### Calculated Fermi velocity and density of states near the Fermi level for crystals of space group Immm

Below are the Fermi velocity and density of states near the Fermi level for 7 crystals of space group Immm, calculated with PBEsol as implemented in Quantum ESPRESSO. Before these calculations, all structures had been relaxed with PBE. The mean atomic mass does not depend on the calculations at all, as it is fixed by the formula.

```
crystal  mean atomic mass (u)  mean Fermi velocity (×10⁵ m/s)  DOS within 0.2 eV of the Fermi level (states/eV per atom)
GaSb                     95.7                          12.078                                                       0.41
Al2Ni                    37.6                           7.723                                                       0.27
TiAl2                    33.9                           3.175                                                       0.99
RhRu2                   101.7                           4.722                                                       1.11
PtRu2                   132.4                           4.846                                                       0.82
IrRu2                   131.5                           5.631                                                       1.00
Al2Cu                    39.2                          10.805                                                       0.35
```

- GaSb has the highest Fermi velocity in the table at 12.078 ×10⁵ m/s, while TiAl2 has the lowest at 3.175 ×10⁵ m/s.
- On the whole, a higher density of states near the Fermi level goes along with a lower Fermi velocity in this set.
- One pair that goes against the trend is GaSb and Al2Ni. The density of states near the Fermi level is 0.41 states/eV per atom for GaSb and 0.27 states/eV per atom for Al2Ni, while the Fermi velocity is 12.078 ×10⁵ m/s and 7.723 ×10⁵ m/s, so the Fermi velocity of GaSb is higher despite its higher density of states near the Fermi level.
- Averaged over the 3 entries that contain ruthenium, the Fermi velocity is 5.066 ×10⁵ m/s, while the remaining crystals average 8.445 ×10⁵ m/s.